### Maximum shift of a host atom and defect formation energy of point defects in crystals that contain germanium

Given below: maximum shift of a host atom and defect formation energy of 11 point defects in crystals that contain germanium. All values were calculated with PBEsol, using GPAW.

```
crystal     crystal structure                                                                                    defect  max. shift of a host atom (Å)  defect formation energy (eV)
SrGe2               CdI2 type                                                         Sr interstitial, cell of 28 atoms                            1.6                          4.71
SiGe                    P-6m2                                                              Si vacancy, cell of 35 atoms                            0.4                          2.51
Ge4Te2SeS                  Pm                Se interstitial, −1.5% biaxial strain in the (010) plane, cell of 33 atoms                            2.2                          1.13
ZnGeN2                    R3m                O interstitial, −0.8% biaxial strain in the (0001) plane, cell of 29 atoms                            0.6                          1.08
SiGe3                  P2_1/m  Si-on-Ge antisite (site 1 of 3), +2% biaxial strain in the (001) plane, cell of 32 atoms                            0.0                         -0.07
Ge2SnTe2Se               P3m1                                                         Te interstitial, cell of 25 atoms                            2.1                          2.59
Ba2SiGe                  Amm2                                                       Ge-on-Si antisite, cell of 28 atoms                            0.0                         -0.34
Ge3Te2S                    Cm                                          S-on-Ge antisite (site 3 of 3), cell of 24 atoms                            0.2                          1.22
Si3Ge2                     Cm                                                         Li interstitial, cell of 31 atoms                            0.1                          0.17
Si3Ge2C                  P3m1                                                          C interstitial, cell of 25 atoms                            0.6                          1.46
Si2GeSnC2                P3m1                                                         Cu interstitial, cell of 25 atoms                            1.0                          2.18
```

In most cases, the crystal with the higher defect formation energy also has the larger maximum shift of a host atom. Counterexample: the Si vacancy in SiGe and the Se interstitial in Ge4Te2SeS. Defect formation energy: 2.51 eV and 1.13 eV. Maximum shift of a host atom: 0.4 Å and 2.2 Å. So the Si vacancy in SiGe has the higher defect formation energy and yet the smaller maximum shift of a host atom.